# Crystals that contain gallium: density and mean nearest-neighbour distance

The table lists density and mean nearest-neighbour distance for 19 crystals that contain gallium. All values were calculated with PBEsol in VASP.

| crystal | structure | density (g/cm³) | mean nearest-neighbour distance (Å) |
|---|---|---|---|
| Th2GaH4 | I4/mcm | 9.91 | 2.20 |
| GaIn3Bi4 | P-43m | 7.14 | 2.82 |
| Al3GaRu2 | C2 | 7.12 | 2.56 |
| Ga2CO | R-3m | 6.79 | 2.13 |
| GaAlN2 | P4/nmm | 5.84 | 2.03 |
| Ga2In3Sb5 | Cm | 5.65 | 2.72 |
| Al2Ga3InN6 | Cm | 5.47 | 1.93 |
| GaIn3Sb2AsP | Pmm2 | 5.45 | 2.58 |
| GaAgSeS | Cc | 5.32 | 2.37 |
| GaInB2N4 | Pm | 5.20 | 1.62 |
| AlGa3In2As6 | Cm | 5.17 | 2.48 |
| GaAs2N3 | P3m1 | 4.63 | 1.94 |
| GaAlAs2 | Ima2 | 4.49 | 2.46 |
| Sc2GaN3 | Pm | 4.20 | 2.02 |
| AlGa2InP4 | Cm | 3.92 | 2.38 |
| AlGa5P6 | Cm | 3.86 | 2.35 |
| Sr3Ga | Fm-3m | 3.83 | 3.60 |
| Al3GaPN3 | P1 | 3.67 | 1.96 |
| Al5GaP4N2 | Cm | 2.98 | 2.10 |

The mean nearest-neighbour distance is largest for Sr3Ga (3.60 Å) and smallest for GaInB2N4 (1.62 Å). Sorting by density gives no clear order in the mean nearest-neighbour distance.